# Band gap, density and formation energy for a set of crystals that contain lanthanum

I calculated band gap, density and formation energy for 12 crystals that contain lanthanum with SCAN, using VASP. The results are collected in the table below.

```
crystal	structure	band gap (eV)	density (g/cm³)	formation energy (eV/atom)
LaYF6	P2/m	7.7	4.4	-4.434
LaFeO3	cubic perovskite	0.0	6.9	-2.758
Li3La	Fm-3m	0.0	2.5	0.187
KLaTa2O6	Fm-3m	0.0	8.2	-3.048
KLaSn2O6	P4/mmm	2.2	6.4	-2.443
LaLuAl2O6	P-3m1	3.9	6.3	-3.490
BaLaTiAlO6	F-43m	3.2	6.3	-3.556
La2LuYO6	P3m1	4.5	7.2	-3.803
NaLaTa2O6	Fm-3m	0.0	8.1	-3.013
LaLuF6	P2/m	7.5	5.8	-4.395
La2YScO6	P3m1	4.0	5.9	-3.761
CsLaTa2O6	Fm-3m	0.0	9.0	-2.890
```

- The formation energy and the band gap tend to move in opposite directions: a higher formation energy usually comes with a smaller band gap.
- An exception is KLaSn2O6: its formation energy (−2.443 eV/atom) is higher than that of KLaTa2O6 (−3.048 eV/atom), yet its band gap (2.2 eV) is larger than that of KLaTa2O6 (0.0 eV).
- The mean formation energy is −3.999 eV/atom for the 3 crystals that contain yttrium and −2.823 eV/atom for those that do not.
- Of all the crystals, Li3La has the highest formation energy, at 0.187 eV/atom, and LaYF6 has the lowest, at −4.434 eV/atom.